**A table of density, mean nearest-neighbour distance and formation energy for crystals of two elements**

In this example, Quantum ESPRESSO and PBE were used to calculate the density, mean nearest-neighbour distance and formation energy for 16 crystals of two elements, and the results are collected in the table below. The column with the mean atomic mass is worked out from the formula and is not an output of the calculations.

| crystal | structure | mean atomic mass (u) | density (g/cm³) | mean nearest-neighbour distance (Å) | formation energy (eV/atom) |
|---|---|---|---|---|---|
| BeF2 | fluorite | 15.7 | 3.270 | 1.98 | -2.3400 |
| TiAl | Pmm2 | 37.4 | 3.760 | 2.81 | -0.2342 |
| TiAl | P4/mmm | 37.4 | 3.834 | 2.82 | -0.4133 |
| Al4In | I4/mmm | 44.5 | 3.961 | 2.87 | 0.0904 |
| CrH2 | fluorite | 18.0 | 5.182 | 1.78 | 0.0578 |
| TiGe2 | Cmcm | 64.4 | 6.526 | 2.63 | -0.4124 |
| La3Ga | Cu3Au type | 121.6 | 6.649 | 3.50 | -0.2557 |
| ScCd2 | I4_1/amd | 89.9 | 6.788 | 3.09 | -0.1845 |
| Zr3N2 | R3m | 60.3 | 6.848 | 2.27 | -1.3699 |
| AlCd3 | P4/mmm | 91.1 | 7.051 | 3.07 | 0.0918 |
| Sc5Pb3 | P6_3/mcm | 105.8 | 7.137 | 2.97 | -0.4664 |
| Co4N | Pm-3m | 49.9 | 8.057 | 2.01 | 0.0938 |
| MnPd | NiAs type | 80.7 | 8.746 | 2.70 | -0.0270 |
| TiMo4 | I4/m | 86.3 | 9.107 | 2.73 | -0.1229 |
| AlTl3 | P-6m2 | 160.0 | 9.383 | 3.21 | 0.1485 |
| PtSb | NiAs type | 158.4 | 12.282 | 2.79 | -0.3898 |

Next, compare density and mean atomic mass. In this table, a higher density usually goes along with a higher mean atomic mass. Looking closely, Co4N and La3Ga do not fit the pattern. The density is 8.057 g/cm³ for Co4N and 6.649 g/cm³ for La3Ga, while the mean atomic mass is 49.9 u for Co4N and 121.6 u for La3Ga, so the mean atomic mass of Co4N is lower. The atoms of La3Ga are heavier, yet La3Ga is the less dense of the two. The reason is that they take up more room: 30.4 Å³ per atom against 10.3 Å³ for Co4N. Density is mean atomic mass divided by volume per atom, so the extra volume more than makes up for the extra mass. The highest density belongs to PtSb, at 12.282 g/cm³. At the other end sits BeF2, whose density of 3.270 g/cm³ is the lowest in the table.